# Volume per atom, minimum optical phonon frequency and maximum zone-centre phonon frequency without LO shift in crystals of space group P4/mmm

I calculated the volume per atom, minimum optical phonon frequency and maximum zone-centre phonon frequency without LO shift of 9 crystals of space group P4/mmm with PBEsol, using Quantum ESPRESSO, and the table lists the results. Of the quantities listed, only the mean atomic mass is not a calculated value, because it is given by the formula.

| crystal | volume per atom (Å³) | min. optical phonon at Γ (cm⁻¹) | mean atomic mass (u) | max. phonon at Γ, no LO shift (cm⁻¹) |
|---|---|---|---|---|
| ZrTiSn2O6 | 12.9 | −218 | 47 | 758 |
| In2TeSe | 25.0 | −32 | 109 | 106 |
| Rb2PtCl4 | 31.5 | 64 | 73 | 332 |
| KCu4S3 | 16.6 | 65 | 49 | 299 |
| Ti5Al4Cu | 15.3 | 83 | 41 | 319 |
| Ca2MgSbN | 20.2 | 85 | 48 | 448 |
| YSc5N6 | 11.7 | 114 | 33 | 612 |
| MgAlHC | 9.9 | 193 | 16 | 897 |
| NiPd | 12.6 | 195 | 83 | 258 |

Of the crystals listed, Rb2PtCl4 has the largest volume per atom, 31.5 Å³, and MgAlHC the smallest, 9.9 Å³. Where one crystal has a larger volume per atom than another, its mean atomic mass is usually higher too. The mean atomic mass of Ca2MgSbN is lower than that of NiPd (48 u against 83 u), even though Ca2MgSbN has the larger volume per atom (20.2 Å³ against 12.6 Å³). The phonon frequencies below follow the usual convention: an imaginary frequency is printed as a negative number. A single negative value is enough to show that this form of the structure is not stable. Whether all of these crystals can actually be made is not something such calculations reveal, and some exist only on paper.